This table gives calculated values of the maximum shift of a host atom and defect formation energy for 6 point defects in crystals that contain silicon, obtained with PBEsol in GPAW.

| crystal | crystal structure | defect | max. shift of a host atom (Å) | defect formation energy (eV) |
|---|---|---|---|---|
| Co4Si3Ge | R3 | H interstitial, cell of 33 atoms | 0.08 | 0.592 |
| Si3Sn | R3m | Cu interstitial, cell of 29 atoms | 0.05 | 1.141 |
| Si5Sn | I-4m2 | Sn vacancy, cell of 29 atoms | 0.64 | 2.247 |
| Si2Ge | Cm | Si vacancy (site 6 of 8), cell of 23 atoms | 0.36 | 2.649 |
| SiGe | P-3m1 | Ge vacancy (next to 1 Ge and 3 Si), −1.2% biaxial strain in the (0001) plane, cell of 31 atoms | 0.64 | 2.785 |
| WSi2 | I4/mmm | W-on-Si antisite, −0.5% biaxial strain in the (001) plane, cell of 27 atoms | 0.04 | 3.482 |

No crystal in the table exceeds the defect formation energy of the W-on-Si antisite in WSi2, which is 3.482 eV, and none falls below that of the H interstitial in Co4Si3Ge, which is 0.592 eV. Sorted by maximum shift of a host atom, the crystals show no systematic order in defect formation energy.